Elemental crystals: density and mean nearest-neighbour distance

Here are 11 elemental crystals. Their density and mean nearest-neighbour distance were calculated with rev-vdW-DF2 in Quantum ESPRESSO 7.5.

| crystal | structure | density (g/cm³) | mean nearest-neighbour distance (Å) |
|---|---|---|---|
| In | fcc | 7.09 | 3.36 |
| Au | fcc | 18.67 | 2.92 |
| Br | I4/mmm | 4.61 | 2.86 |
| Pd | fcc | 11.77 | 2.77 |
| Pd | hcp | 11.72 | 2.75 |
| As | Pm-3m | 6.17 | 2.72 |
| Si | bcc | 3.12 | 2.69 |
| Br | Immm | 4.44 | 2.62 |
| Ge | diamond | 5.19 | 2.47 |
| P | Pm-3m | 3.50 | 2.45 |
| P | P4_2/mnm | 2.84 | 2.09 |

At 18.67 g/cm³, the density of Au is the highest here. The density of P (P4_2/mnm), 2.84 g/cm³, is the lowest. A larger mean nearest-neighbour distance usually goes with a higher density. An exception: In has a larger mean nearest-neighbour distance than Pd (fcc) (3.36 Å, 2.77 Å), and still its density is lower (7.09 g/cm³, 11.77 g/cm³). Another exception is Br (I4/mmm) against Pd (hcp). The mean nearest-neighbour distance of Br (I4/mmm) is larger, 2.86 Å against 2.75 Å, but its density of 4.61 g/cm³ is lower than the 11.72 g/cm³ of Pd (hcp).